# Data set: mean nearest-neighbour distance, maximum zone-centre phonon frequency without LO shift and formation energy of crystals that contain bismuth

This data set lists the mean nearest-neighbour distance, maximum zone-centre phonon frequency without LO shift and formation energy of 7 crystals that contain bismuth. All values were calculated with PBE in CP2K.

| crystal | mean nearest-neighbour distance (Å) | max. phonon at Γ, no LO shift (cm⁻¹) | formation energy (eV/atom) |
|---|---|---|---|
| ZrCoBi (half-Heusler) | 2.7082 | 207.4 | -0.37 |
| CuAuSnBi (P3m1) | 2.7506 | 191.1 | -0.01 |
| Al4BiSbP2 (Pmm2) | 2.5094 | 366.7 | -0.27 |
| AlNiPdBi (Pmn2_1) | 2.6080 | 279.1 | -0.28 |
| InBi (zinc blende) | 2.9765 | 134.7 | 0.01 |
| B3BiSbAs (P3m1) | 2.2028 | 641.6 | 0.51 |
| ScPb2BiO6 (Fm-3m) | 2.2652 | 707.4 | -1.54 |

As a rule, though not without exception, a larger mean nearest-neighbour distance is accompanied by a lower maximum zone-centre phonon frequency without LO shift in this set. ScPb2BiO6 and B3BiSbAs go against this tendency. The mean nearest-neighbour distance of ScPb2BiO6 is larger (2.2652 Å compared with 2.2028 Å), but its maximum zone-centre phonon frequency without LO shift, at 707.4 cm⁻¹, is higher than the 641.6 cm⁻¹ of B3BiSbAs. The largest mean nearest-neighbour distance in the table belongs to InBi (2.9765 Å), and the smallest to B3BiSbAs (2.2028 Å).